The table lists band gap, mean nearest-neighbour distance, density of states near the Fermi level and density for 9 crystals that contain yttrium. All values were calculated with LAK in VASP.

```
crystal    structure  band gap (eV)  mean nearest-neighbour distance (Å)  DOS within 0.2 eV of the Fermi level (states/eV per atom)  density (g/cm³)
YSb        rock salt          0.000                                3.145                                                      0.106             5.62
YGa3      Cu3Au type          0.000                                3.059                                                      0.386             6.11
YSe        rock salt          0.000                                2.915                                                      0.505             5.63
YS         rock salt          0.000                                2.792                                                      0.453             4.61
YGa2          P6/mmm          0.000                                2.699                                                      0.363             5.87
Y6Al2C         Fm-3m          0.000                                2.639                                                      0.731             4.25
YSi2          P6/mmm          0.000                                2.589                                                      0.542             4.19
YPd2Si2       I4/mmm          0.000                                2.553                                                      0.465             6.80
CaY2CrO6         R-3          0.000                                2.042                                                      0.521             4.68
```

Crystals with a larger mean nearest-neighbour distance mostly have a lower density of states near the Fermi level. YSe and YGa2 break the trend. The mean nearest-neighbour distance is larger for YSe (2.915 Å) than for YGa2 (2.699 Å). The density of states near the Fermi level is higher for YSe (0.505 states/eV per atom) than for YGa2 (0.363 states/eV per atom). Y6Al2C and YPd2Si2 form a further exception. Y6Al2C has the larger mean nearest-neighbour distance (2.639 Å, with 2.553 Å for YPd2Si2). Its density of states near the Fermi level is nevertheless higher (0.731 states/eV per atom, with 0.465 states/eV per atom for YPd2Si2). YSb has the largest mean nearest-neighbour distance in the table, 3.145 Å. The smallest mean nearest-neighbour distance belongs to CaY2CrO6, with 2.042 Å.